The table below gives the minimum direct gap, electron affinity and ionisation energy for 13 films with (11-20) faces. All values were obtained from PBE+D3(BJ) calculations carried out in CP2K 2026.2. Prior to these calculations, the crystal structures were relaxed with PBEsol.

```
crystal           crystal structure    film  minimum direct gap (eV)  electron affinity (eV)  ionisation energy (eV)
LaZnAgAs2(11-20)               P3m1   4.3 Å                      1.1                   2.883                    3.85
MgGeN2(11-20)                  P3m1   9.6 Å                      0.8                   4.064                    4.88
In2SbAs(11-20)                 P3m1   8.9 Å                      1.0                   3.906                    4.90
Mg2AsI(11-20)                   R3m  11.0 Å                      1.3                   3.766                    5.05
HgZnTe2(11-20)                  R3m   4.4 Å                      1.8                   3.439                    5.13
Hg2TeSe(11-20)                 P3m1   8.9 Å                      1.0                   4.178                    5.13
ZnCdHgTe3(11-20)               P3m1   4.5 Å                      2.1                   3.074                    5.19
GaIn2N3(11-20)                 P3m1   3.4 Å                      1.5                   4.132                    5.49
MgZn2O3(11-20)                 P3m1   9.7 Å                      1.7                   4.054                    5.69
Al4SbAsP2(11-20)                R3m   4.0 Å                      2.0                   3.764                    5.71
Cd2HgSeS2(11-20)               P3m1   4.2 Å                      1.8                   3.905                    5.72
InGaZnO4(11-20)                 R3m   8.3 Å                      1.6                   4.691                    6.10
Zn3HgS4(11-20)                 P3m1   3.9 Å                      2.6                   3.608                    6.17
```

Among the crystals considered, Zn3HgS4(11-20) has the largest minimum direct gap (2.6 eV), whereas MgGeN2(11-20) has the smallest minimum direct gap (0.8 eV). The minimum direct gap and the ionisation energy are positively correlated: where the minimum direct gap is larger, the ionisation energy is usually higher too. This trend is not without exceptions. ZnCdHgTe3(11-20) has a larger minimum direct gap than InGaZnO4(11-20) (2.1 eV against 1.6 eV), yet its ionisation energy is lower (5.19 eV against 6.10 eV). For the 5 crystals that contain mercury, we obtain a mean minimum direct gap of 1.9 eV, while the rest average 1.4 eV.